Calculated band gap, surface energy, mean nearest-neighbour distance and density of states near the Fermi level for a set of films with (010) faces

Below are r2SCAN+rVV10 values of band gap, surface energy, mean nearest-neighbour distance and density of states near the Fermi level for 8 films with (010) faces, obtained with the unnamed code.

\begin{tabular}{lrrrrrr}
\hline
crystal & crystal structure & film & band gap (eV) & surface energy (J/m²) & mean nearest-neighbour distance (Å) & DOS within 0.2 eV of the Fermi level (states/eV per atom) \\
\hline
Cu4Pd(010) & I4/m & 3.7 Å & 0.000 & 2.014 & 2.47 & 0.33 \\
NiSb2(010) & Pnnm & 15.7 Å & 0.000 & 1.069 & 2.50 & 0.44 \\
In2AuSb3(010) & Imm2 & 20.9 Å & 0.000 & 0.569 & 2.72 & 0.49 \\
TiSi(010) & Cmmm & 12.6 Å & 0.000 & 1.426 & 2.63 & 0.64 \\
GaNiPdAs(010) & Pmn2\_1 & 11.3 Å & 0.000 & 1.607 & 2.40 & 0.45 \\
Th2SiGe(010) & Pmc2\_1 & 17.6 Å & 0.000 & 1.714 & 2.88 & 0.71 \\
NiPdSiGe(010) & P2\_1/m & 6.9 Å & 0.000 & 1.763 & 2.29 & 0.44 \\
NbWMo2(010) & Cmm2 & 4.5 Å & 0.000 & 3.197 & 2.56 & 0.93 \\
\hline
\end{tabular}

Where the density of states near the Fermi level is higher, the mean nearest-neighbour distance is usually larger too. One departure: NbWMo2(010) exceeds In2AuSb3(010) in density of states near the Fermi level (0.93 states/eV per atom against 0.49 states/eV per atom), while its mean nearest-neighbour distance of 2.56 Å is smaller than the 2.72 Å of In2AuSb3(010).